The table lists the maximum shift of a host atom, defect formation energy and outward shift of the neighbours of 14 point defects in crystals that contain potassium, calculated with PBE in VASP.

| crystal | crystal structure | defect | max. shift of a host atom (Å) | defect formation energy (eV) | mean outward shift of neighbours (Å) |
|---|---|---|---|---|---|
| KZnP | P6_3/mmc | Zn vacancy, −1% biaxial strain in the (0001) plane, cell of 23 atoms | 0.11 | 2.121 | 0.0 |
| KTaO3 | P4/mmm | Ta vacancy, −1% biaxial strain in the (001) plane, cell of 29 atoms | 0.17 | 17.907 | 0.1 |
| CsKBr2 | R-3m | Cs-on-K antisite, cell of 28 atoms | 0.17 | -0.035 | 0.2 |
| KMgAs | Pmmn | K vacancy, −3% biaxial strain in the (100) plane, cell of 23 atoms | 0.19 | 1.667 | -0.1 |
| KNiF3 | cubic perovskite | Ni vacancy, cell of 39 atoms | 0.20 | 2.539 | 0.2 |
| K4BeAsP | R3m | As vacancy, cell of 27 atoms | 0.21 | 3.405 | -0.2 |
| KAu4Sn2 | I4/mcm | Sn vacancy, cell of 27 atoms | 0.26 | 1.161 | 0.0 |
| KSbS2 | C2/c | S-on-Sb antisite, cell of 32 atoms | 0.30 | 1.780 | -0.1 |
| KNaCl2 | P4/mmm | Na vacancy, cell of 31 atoms | 0.36 | 4.453 | 0.3 |
| K6Si2O7 | P2_1/c | K vacancy (site 2 of 3), cell of 29 atoms | 0.47 | 2.954 | 0.2 |
| RbKSn2O3 | R-3m | Sn vacancy, cell of 27 atoms | 0.57 | 3.932 | 0.3 |
| KLiTi4O8 | F-43m | O vacancy (3-fold site), cell of 27 atoms | 0.57 | 4.290 | 0.2 |
| KCuH3 | I4/mcm | Cu vacancy, cell of 29 atoms | 1.07 | 0.603 | 0.6 |
| KNaBr2F8 | I422 | Br vacancy, cell of 23 atoms | 1.90 | 3.396 | 0.9 |

The largest maximum shift of a host atom in the table is found for the Br vacancy in KNaBr2F8, with 1.90 Å. The smallest maximum shift of a host atom is that of the Zn vacancy in KZnP, with 0.11 Å. Crystals with a larger outward shift of the neighbours tend to have a larger maximum shift of a host atom, although not without exception. Although the outward shift of the neighbours of the Cs-on-K antisite in CsKBr2 (0.2 Å) is larger than that of the S-on-Sb antisite in KSbS2 (-0.1 Å), the maximum shift of a host atom of the Cs-on-K antisite in CsKBr2 (0.17 Å) is smaller than that of the S-on-Sb antisite in KSbS2 (0.30 Å). Defect energies are for the neutral charge state and for exchange of atoms with the elements in their pure form.